For 13 crystals that contain nickel, mean nearest-neighbour distance, density of states near the Fermi level and density were calculated with WC in Quantum ESPRESSO, and the table gives the results. The mean atomic mass is not a calculated result but follows from the formula.

```
crystal	structure	mean nearest-neighbour distance (Å)	DOS within 0.2 eV of the Fermi level (states/eV per atom)	mean atomic mass (u)	density (g/cm³)
NiTe2	CdI2 type	2.5823	0.54	104.6	7.867
NiSb	NiAs type	2.5692	0.51	90.2	8.834
NiRu	P4/mmm	2.5645	1.33	79.9	11.063
AlCoNiIr	F-43m	2.5067	0.77	84.2	11.532
MnCoNiRu	Pmmm	2.5067	1.35	68.4	10.057
AlNi3	Cu3Au type	2.4904	0.88	50.8	7.718
Ni2Pt	CdI2 type	2.4884	1.56	104.2	14.004
AlNi	CsCl type	2.4804	0.41	42.8	6.056
FeNi	P4/mmm	2.4752	0.62	57.3	8.787
CoNi2	CdI2 type	2.4448	1.16	58.8	9.357
CoNi	P4/mmm	2.4299	1.08	58.8	9.353
Ni2Ge	P6_3/mmc	2.3678	0.61	63.3	9.173
YNi2B2C	I4/mmm	1.8473	0.46	40.0	6.274
```

Where the density of states near the Fermi level is higher, the density is mostly higher too. An exception is AlNi3. Its density of states near the Fermi level, 0.88 states/eV per atom, is higher than that of NiSb, 0.51 states/eV per atom, but its density, 7.718 g/cm³, is lower than the 8.834 g/cm³ of NiSb. The tendency likewise fails for CoNi2 against AlCoNiIr: a higher density of states near the Fermi level (1.16 states/eV per atom against 0.77 states/eV per atom) goes with a lower density (9.357 g/cm³ against 11.532 g/cm³). Of all entries, Ni2Pt has the highest density (14.004 g/cm³) and AlNi the lowest (6.056 g/cm³).